A survey of density, density of states near the Fermi level and volume per atom in crystals that contain indium

Calculations with r2SCAN in VASP supplied the density, density of states near the Fermi level and volume per atom for the 12 crystals that contain indium listed here. Mean atomic masses follow from the chemical formulas and are therefore not computed quantities.

```
crystal,structure,density (g/cm³),mean atomic mass (u),DOS within 0.2 eV of the Fermi level (states/eV per atom),volume per atom (Å³)
InCuAg2,Pmn2_1,9.7,98.5,0.31,16.92
In2NiCu4Ag,Pm,9.4,81.3,0.37,14.39
InAg5Sn2,Pmm2,9.2,111.4,0.26,20.02
BaIn2AgIr,I4mm,8.7,133.4,0.57,25.37
Hf2AlInO6,P4/mmm,7.5,59.5,0.05,13.17
LaInCu2Te2O2,P4mm,7.0,83.5,0.24,19.69
InCuSn2O6,R3,6.8,51.2,0.74,12.42
GaIn3Se4,Cmmm,6.2,91.3,0.36,24.44
AlIn2AsN2,I-4m2,5.9,59.9,0.09,16.86
Al2In2Sb3P,R3m,4.7,85.0,0.03,29.81
Al3InSbN3,Pm,4.5,44.9,0.18,16.70
Ca4InBi,P4mm,4.0,80.7,0.68,33.91
```

The density of states near the Fermi level ranges from 0.03 states/eV per atom for Al2In2Sb3P to 0.74 states/eV per atom for InCuSn2O6. No consistent connection between density and density of states near the Fermi level can be read from these values. For the 4 members of the table that contain aluminium, the mean density of states near the Fermi level comes to 0.09 states/eV per atom. The other crystals reach a mean of 0.44 states/eV per atom.